Bulk modulus, density and lattice parameter a for a set of crystals of the Cu3Au type

The table lists the bulk modulus, density and lattice parameter a of 10 crystals of the Cu3Au type, calculated with PET-OMat-S in UPET 0.3.1.

| crystal | bulk modulus (GPa) | density (g/cm³) | a (Å) |
|---|---|---|---|
| InAg3 | 76.25 | 9.579 | 4.24 |
| Al3Cu | 105.67 | 3.989 | 3.92 |
| ScNi3 | 145.87 | 7.238 | 3.70 |
| Cu3Ag | 123.47 | 9.308 | 3.76 |
| LaTl3 | 43.30 | 10.577 | 4.91 |
| Co3Ir | 113.32 | 12.939 | 3.62 |
| NiAg3 | 108.06 | 9.944 | 4.00 |
| AgPt3 | 191.37 | 18.007 | 4.00 |
| CeSn3 | 58.72 | 7.830 | 4.72 |
| Ti3Ag | 98.36 | 6.082 | 4.09 |

A higher bulk modulus tends to go with a smaller lattice parameter a. AgPt3 and Co3Ir run against this: AgPt3 has the higher bulk modulus (191.37 GPa against 113.32 GPa), yet its lattice parameter a is larger (4.00 Å against 3.62 Å). AgPt3 has the highest bulk modulus, 191.37 GPa, and LaTl3 the lowest, 43.30 GPa.